# Point defects in crystals that contain silicon: defect formation energy and outward shift of the neighbours

For 19 point defects in crystals that contain silicon, defect formation energy and outward shift of the neighbours were calculated with MACE 0.3.16 at the MACE-MPA-0+D3(BJ) level, and the results are collected below.

\begin{tabular}{lrrrr}
\hline
crystal & crystal structure & defect & defect formation energy (eV) & mean outward shift of neighbours (Å) \\
\hline
Co4Si3Ge & R3 & Co vacancy (next to 6 Co, 2 Ge and 5 Si), cell of 31 atoms & 1.534 & -0.041 \\
SnSiO4 & Cmmm & O vacancy (4-fold site), cell of 23 atoms & 3.922 & -0.234 \\
Si3H & – & H vacancy, sheet, cell of 31 atoms & 0.902 & -0.147 \\
HfSiC2 & P3m1 & Hf vacancy (site 1 of 3), cell of 35 atoms & 5.588 & -0.099 \\
Si3GeO8 & Pmmm & Si vacancy (site 2 of 3), cell of 35 atoms & 13.938 & 0.102 \\
ZrHfSi2O8 & I-4m2 & O vacancy (site 2 of 2), cell of 35 atoms & 5.838 & -0.171 \\
SiGe5N8 & Pm & Ge vacancy (site 3 of 5), cell of 27 atoms & 9.128 & -0.085 \\
SiGeO4 & Pc & O vacancy (site 1 of 4), cell of 23 atoms & 4.380 & -0.267 \\
SiC & P6\_3mc & C-on-Si antisite (site 2 of 2), −0.75\% biaxial strain in the (0001) plane, cell of 32 atoms & 3.450 & -0.192 \\
Si3Ge3N8 & P-6 & Si vacancy, cell of 41 atoms & 11.457 & 0.045 \\
Mg4SiGeO8 & P3m1 & Si-on-Mg antisite (site 1 of 2), cell of 28 atoms & 4.684 & 0.050 \\
SiGe3O8 & P2 & Si-on-Ge antisite (site 3 of 3), cell of 24 atoms & -2.913 & -0.075 \\
Si4GeSnN8 & Pm & N vacancy (site 1 of 8), cell of 27 atoms & 2.021 & -0.120 \\
ZnSiO3 & Imm2 & Zn vacancy, cell of 29 atoms & 4.104 & 0.081 \\
Hf2SiGeO8 & I-4m2 & O vacancy (next to 1 Si), cell of 35 atoms & 5.657 & -0.159 \\
Cs2SiAs2 & Ibam & Cs vacancy, cell of 29 atoms & 1.433 & -0.061 \\
Mg2SiGeO6 & R3 & Ge-on-Si antisite, cell of 40 atoms & 3.016 & 0.084 \\
Si2CN4 & Aea2 & N vacancy (3-fold site), cell of 27 atoms & 4.697 & -0.118 \\
Mg2SiGeN4 & Pc & Ge-on-Si antisite, cell of 32 atoms & 2.577 & 0.102 \\
\hline
\end{tabular}

In this table, outward shift of the neighbours and defect formation energy show no clear relation to each other.

Here the defects carry no charge, and the energies assume exchange of atoms with the pure elements.